# Surface energy and work function, calculated for films with (001) faces

This table holds calculated surface energy and work function for 18 films with (001) faces. The method was PBEsol, and the program was GPAW 26.7.0.

```
crystal        crystal structure    film  surface energy (J/m²)  work function (eV)
K(001)                       bcc   7.8 Å                  0.127               2.138
LuS(001)               rock salt  21.2 Å                  0.667               2.504
Hf2TiC3(001)                Immm  14.3 Å                  3.834               3.513
Ta2WSi6(001)                C222  13.1 Å                  2.472               4.071
NbAl12(001)                 Im-3  11.4 Å                  1.194               4.170
MnTe2(001)                  Pa-3   6.3 Å                  0.499               4.395
LuNi4As2(001)           P4_2/mnm   3.7 Å                  1.694               4.466
Ga3Os(001)              P4_2/mnm  16.9 Å                  2.129               4.640
NiSi(001)                  P2_13  11.2 Å                  1.037               4.784
Fe(001)                      fcc   3.4 Å                  2.813               4.869
Co(001)                      fcc   5.2 Å                  3.016               4.876
MnAu2(001)                I4/mmm   8.7 Å                  1.596               4.920
WP(001)                     Pnma   6.2 Å                  2.505               4.923
NiH(001)               rock salt   5.5 Å                  1.569               4.946
Au(001)                   I4/mmm   8.6 Å                  1.409               4.965
IrSi(001)                   Pnma   6.3 Å                  2.420               4.969
IrO2(001)               I4_1/amd   4.8 Å                  1.465               5.061
PtP2(001)                   Pa-3   8.6 Å                  1.681               5.279
```

In these data, work function does not follow surface energy in any clear way. The work function is largest for PtP2(001) and smallest for K(001).